The following table gives calculated values for the formation energy and volume per atom of 11 crystals that contain tantalum. The calculations were carried out in the unnamed code with r2SCAN. We should point out that the mean atomic mass is simply obtained from the formula and was not calculated.

```
crystal,structure,formation energy (eV/atom),mean atomic mass (u),volume per atom (Å³)
Ta2IrW,Heusler,-0.3473,184.49,16.4
TaNb,Cmmm,0.0025,136.93,18.1
TaWMo4,Cmme,-0.0486,124.77,16.0
TaPd5,C2/m,-0.4041,118.84,15.1
ScTaRu2,Heusler,-0.6900,107.01,15.8
Hf3Ta3Al2C4,P3m1,-0.7988,98.36,14.2
Ta3NbC4,Pm-3m,-0.7214,85.47,11.1
Ta3WSi8,C2,-0.1168,79.28,14.6
HfTaNb2N4,P3m1,-1.4091,75.16,10.9
TaVC2,R-3m,-0.6380,63.98,10.1
Ta3Al4C6,R-3m,-0.4312,55.60,11.2
```

In most cases, a crystal whose volume per atom is larger also has a formation energy that is higher. The tendency does not hold for every pair. Compare Hf3Ta3Al2C4 and TaVC2: Hf3Ta3Al2C4 has the larger volume per atom (14.2 Å³ against 10.1 Å³), while its formation energy is lower (-0.7988 eV/atom against -0.6380 eV/atom). Of the crystals in the table, TaNb has the highest formation energy, 0.0025 eV/atom, and HfTaNb2N4 has the lowest, -1.4091 eV/atom.